## Crystals of three elements: computed bulk modulus and mean nearest-neighbour distance

Here are the calculated bulk modulus and mean nearest-neighbour distance for 9 crystals of three elements, obtained with rVV10 in the unnamed code. The mean atomic mass is not an output of the calculations but is fixed by the formula.

```
crystal,structure,bulk modulus (GPa),mean atomic mass (u),mean nearest-neighbour distance (Å)
Tl4BiSb3,I4/mmm,37.2,173.97,3.359
Bi2Te2Se,Cm,31.6,150.43,3.072
W3Te2S4,P1,49.2,103.88,2.511
PtSnS4,P2/m,44.6,73.67,2.470
Ga4SeS3,Cm,34.0,56.76,2.392
NbMoS4,C2/m,54.3,52.85,2.453
MnZnCl4,C2/m,27.3,43.69,2.513
Al5BN6,P-62m,93.5,19.15,1.697
B2PN,P-6m2,88.2,16.65,1.692
```

The bulk modulus ranges from 27.3 GPa for MnZnCl4 to 93.5 GPa for Al5BN6. In most cases, the crystal with the higher bulk modulus has the smaller mean nearest-neighbour distance. Not every pair follows the tendency. W3Te2S4 has a higher bulk modulus than Ga4SeS3 (49.2 GPa against 34.0 GPa), yet its mean nearest-neighbour distance of 2.511 Å is larger than the 2.392 Å of Ga4SeS3.